Crystals of two elements compared by mean nearest-neighbour distance and density

For this exercise we calculated the mean nearest-neighbour distance and density of 11 crystals of two elements with PBE, using Quantum ESPRESSO, and collected the results in the table. The mean atomic mass in the table is not a result of the calculations. It follows from the formula alone.

```
crystal    structure  mean nearest-neighbour distance (Å)  density (g/cm³)  mean atomic mass (u)
Au5Sn            R32                                 2.95           16.203                183.93
CaTl3     Cu3Au type                                 3.45            9.328                163.30
La2Sb         I4/mmm                                 3.33            6.691                133.19
VO         rock salt                                 2.09            6.088                 33.47
FeO        rock salt                                 2.15            5.971                 35.92
LuAl3     Cu3Au type                                 2.96            5.764                 63.98
AlSb        I4_1/amd                                 2.89            5.297                 74.37
Al2Cu         P4/mmm                                 2.51            3.996                 39.17
Al3Cu           Cmmm                                 2.75            3.976                 36.12
KP2      cubic Laves                                 2.95            2.735                 33.68
Li2O           Pn-3m                                 1.80            1.371                  9.96
```

In most cases, the crystal with the higher mean atomic mass also has the larger mean nearest-neighbour distance. A counterexample is found in Al2Cu and KP2: 39.17 u against 33.68 u in mean atomic mass, so Al2Cu has the higher mean atomic mass, but 2.51 Å against 2.95 Å in mean nearest-neighbour distance, so its mean nearest-neighbour distance is smaller.

Compare VO and KP2. The mean atomic mass hardly differs (33.47 u against 33.68 u), while the mean nearest-neighbour distance differs clearly (2.09 Å against 2.95 Å). No crystal in the table exceeds CaTl3 in mean nearest-neighbour distance (3.45 Å), and none falls below Li2O (1.80 Å). With PBE, volumes are usually a little larger than measured, so the densities are a little too low.